## Computed maximum zone-centre phonon frequency without LO shift, shear modulus and bulk modulus for crystals that contain silicon

For 14 crystals that contain silicon, the maximum zone-centre phonon frequency without LO shift, shear modulus and bulk modulus were calculated with PET-OMat-S in UPET. The values are collected in the following table.

| crystal | structure | max. phonon at Γ, no LO shift (cm⁻¹) | shear modulus (GPa) | bulk modulus (GPa) |
|---|---|---|---|---|
| Hf2SiGeO8 | Pm | 840.5 | 116.3 | 219.6 |
| VCr3Si4 | R3 | 465.6 | 103.6 | 177.6 |
| HfTi3Si8 | Amm2 | 449.2 | 88.5 | 128.4 |
| Zr2HfTiSi4 | Pm | 400.9 | 88.3 | 142.1 |
| NiIrSi | P6_3/mmc | 381.2 | 85.3 | 247.7 |
| NiIrSi2 | Pmn2_1 | 455.8 | 83.1 | 185.6 |
| Co8Si7Ge | Pm | 412.4 | 82.7 | 176.1 |
| PtIrSiGe | Pm | 387.8 | 72.9 | 175.9 |
| Ni4Pt4Si5Ge3 | Pm | 422.1 | 60.0 | 152.8 |
| Pd4Pt2Si3 | Amm2 | 380.2 | 50.8 | 182.8 |
| NaScNi4Si2 | P-6m2 | 374.6 | 41.0 | 65.6 |
| CoNiSi2Ge2 | R-3m | 308.2 | 39.9 | 140.1 |
| Mn2HgSi | P4/mmm | 312.6 | 39.6 | 110.6 |
| NiRuSi4 | R-3m | 344.0 | 31.9 | 150.3 |

A crystal with a higher maximum zone-centre phonon frequency without LO shift usually also has a higher shear modulus, with some exceptions. Ni4Pt4Si5Ge3 and NiIrSi run against this tendency. Ni4Pt4Si5Ge3 has the higher maximum zone-centre phonon frequency without LO shift of the two (422.1 cm⁻¹ and 381.2 cm⁻¹), while its shear modulus is lower (60.0 GPa and 85.3 GPa). Another counterexample is given by NiIrSi2 and Zr2HfTiSi4. With 455.8 cm⁻¹, the maximum zone-centre phonon frequency without LO shift of NiIrSi2 is higher than the 400.9 cm⁻¹ of Zr2HfTiSi4, whereas the shear modulus of NiIrSi2, 83.1 GPa, is lower than that of Zr2HfTiSi4, 88.3 GPa.